Crystals of space group R3: elastic constant C33, Debye temperature and refractive index

For 13 crystals of space group R3, the elastic constant C33, Debye temperature and refractive index given here were computed with PBE, using VASP 6.6.1.

| crystal | C33 (GPa) | elastic Debye temperature (K) | long-wavelength refractive index |
|---|---|---|---|
| ScGa2BiO6 | 185 | 427.4 | 2.36 |
| LiNbMoO6 | 170 | 333.6 | 2.39 |
| NaLiTa2O6 | 221 | 466.9 | 2.23 |
| AlIn3O6 | 229 | 485.9 | 2.16 |
| NaTiAgWO6 | 184 | 313.0 | 2.54 |
| ZnCdGe2O6 | 103 | 391.1 | 2.16 |
| Lu2AlGaO6 | 180 | 457.2 | 2.06 |
| LiTa2AgO6 | 221 | 393.3 | 2.39 |
| MgCdSn2O6 | 179 | 432.1 | 2.10 |
| ScAl2BiO6 | 228 | 565.8 | 2.29 |
| LuSc2AlO6 | 253 | 562.2 | 2.09 |
| Li2NbBiO6 | 94 | 274.2 | 2.36 |
| MgZnGe2O6 | 256 | 570.4 | 2.01 |

The highest refractive index in the set belongs to NaTiAgWO6 (2.54), and the lowest belongs to MgZnGe2O6 (2.01). The Debye temperature and the refractive index largely move against each other, and a lower refractive index is found mostly among the crystals whose Debye temperature is higher.

Among the crystals that break the pattern are ScAl2BiO6 and Lu2AlGaO6, where a higher Debye temperature for ScAl2BiO6 (565.8 K against 457.2 K) goes with a higher refractive index (2.29 against 2.06). The same pattern is broken again by ScGa2BiO6 and ZnCdGe2O6. Here ScGa2BiO6 shows the higher Debye temperature (427.4 K, while ZnCdGe2O6 has 391.1 K), and still the refractive index of ScGa2BiO6, 2.36, is higher than the 2.16 of ZnCdGe2O6. Averaged over the 4 crystals that contain lithium, the refractive index is 2.34, against 2.20 for the rest.